For this report I calculated the minimum direct gap and effective electron mass of 14 crystals of space group Imm2 with r2SCAN, using VASP, and the results are collected in the table. For the geometry of each crystal I used structures relaxed earlier with PBEsol. I added the mean atomic mass for comparison. It is taken from the formula and is not an output of the calculations.

```
crystal,minimum direct gap (eV),electron mass (mₑ),mean atomic mass (u)
AlGa4In2Sb7,0.44,0.03,99.13
Zn3Te2Se,1.68,0.12,88.39
Ge3Pb5O8,1.31,0.36,86.37
Al6InSb5As2,1.10,0.17,73.95
Mg3Te2Se,2.85,0.21,67.85
Si3Ge7,1.09,0.26,59.27
LuGaO3,4.09,0.34,58.54
SiGe,0.61,0.26,50.36
YScInN3,1.97,0.42,48.45
Zn3SnO4,2.21,0.49,47.36
Si5Sn,0.77,0.27,43.19
YScGaN3,2.07,0.38,40.93
ScAlInN3,2.63,0.56,38.13
YScBN3,1.07,0.44,31.12
```

I found the largest effective electron mass for ScAlInN3, at 0.56 mₑ, while the smallest belongs to AlGa4In2Sb7, at 0.03 mₑ. As far as I can see, the mean atomic mass tends to be lower where the effective electron mass is larger, with some exceptions. I noticed at least one case that does not fit. With 0.36 mₑ, the effective electron mass of Ge3Pb5O8 is larger than the 0.26 mₑ of SiGe, but the mean atomic mass of Ge3Pb5O8 is higher, at 86.37 u against 50.36 u. Likewise, YScInN3 has a larger effective electron mass than Si5Sn (0.42 mₑ and 0.27 mₑ), while the mean atomic mass I calculated for YScInN3, 48.45 u, is higher than the 43.19 u I got for Si5Sn. If I only take the 4 crystals that contain nitrogen, the mean effective electron mass is 0.45 mₑ. The other crystals give a mean of 0.25 mₑ.